The Fermi velocity and lattice parameter c of 8 crystals of space group P2/m in this table come from revTPSS calculations in VASP.

| crystal | mean Fermi velocity (×10⁵ m/s) | c (Å) |
|---|---|---|
| NbWMo2 | 7.37 | 5.28 |
| NbW3 | 7.70 | 5.28 |
| TaW3 | 7.68 | 5.28 |
| W3Mo | 7.58 | 5.24 |
| RuW3 | 4.53 | 5.18 |
| AlCu2Pt | 6.69 | 4.52 |
| Ni3Pt | 3.07 | 4.39 |
| AlNiCu2 | 5.47 | 4.29 |

Crystals with a larger lattice parameter c mostly have a higher Fermi velocity as well. The trend fails for NbWMo2 against W3Mo. Lattice parameter c: 5.28 Å and 5.24 Å. Fermi velocity: 7.37 ×10⁵ m/s and 7.58 ×10⁵ m/s. So NbWMo2 has the larger lattice parameter c, yet its Fermi velocity is lower.

Split by whether they contain tungsten, the crystals give mean Fermi velocity values of 6.97 ×10⁵ m/s (5 crystals) and 5.08 ×10⁵ m/s (the rest). Fermi velocity ranges from 3.07 ×10⁵ m/s for Ni3Pt to 7.70 ×10⁵ m/s for NbW3.